### Point defects in crystals that contain silver and their defect formation energy, maximum shift of a host atom and outward shift of the neighbours

This section treats 11 point defects in crystals that contain silver. The table gives their defect formation energy, maximum shift of a host atom and outward shift of the neighbours, each computed with PBE in VASP.

| crystal | crystal structure | defect | defect formation energy (eV) | max. shift of a host atom (Å) | mean outward shift of neighbours (Å) |
|---|---|---|---|---|---|
| AgW3 | P2/m | Ag-on-W antisite (site 2 of 2), cell of 24 atoms | 1.6 | 0.11 | 0.027 |
| AlAg | WC type | Ag-on-Al antisite, cell of 36 atoms | -0.3 | 0.08 | 0.013 |
| Al2NiAgRu | I4mm | Ni-on-Ru antisite, cell of 25 atoms | -0.4 | 0.09 | -0.017 |
| SrAg2 | Imma | Sr vacancy, cell of 23 atoms | 1.3 | 0.12 | -0.023 |
| Ag3As | P6_3/mmc | As vacancy, cell of 23 atoms | 0.8 | 0.06 | -0.043 |
| NaLiAg6 | C2/m | Na vacancy, cell of 31 atoms | 0.8 | 0.10 | -0.075 |
| Ag5Pb2O6 | P-31m | O vacancy, cell of 25 atoms | 1.8 | 0.40 | -0.092 |
| AgSbTe2 | R-3m | Te vacancy, cell of 27 atoms | 1.4 | 0.29 | -0.125 |
| CoAgAs4 | P2_1/c | Co vacancy, cell of 23 atoms | 1.7 | 1.66 | -0.217 |
| LiAg3O2 | Ibam | Li-on-Ag antisite (8-fold site), cell of 24 atoms | -2.2 | 0.23 | -0.231 |
| AgNO3 | R3c | N vacancy, cell of 39 atoms | 2.2 | 1.32 | -0.355 |

- Crystals with a larger maximum shift of a host atom mostly have a higher defect formation energy as well.
- One exception concerns the Li-on-Ag antisite in LiAg3O2 and the As vacancy in Ag3As: the Li-on-Ag antisite in LiAg3O2 has the larger maximum shift of a host atom, 0.23 Å compared with 0.06 Å, but its defect formation energy, -2.2 eV, is lower than the 0.8 eV of the As vacancy in Ag3As.
- Among these crystals, the N vacancy in AgNO3 has the highest defect formation energy, 2.2 eV, and the Li-on-Ag antisite in LiAg3O2 the lowest, -2.2 eV.

All defects here carry no charge. Their energies assume that atoms are exchanged with the pure elements.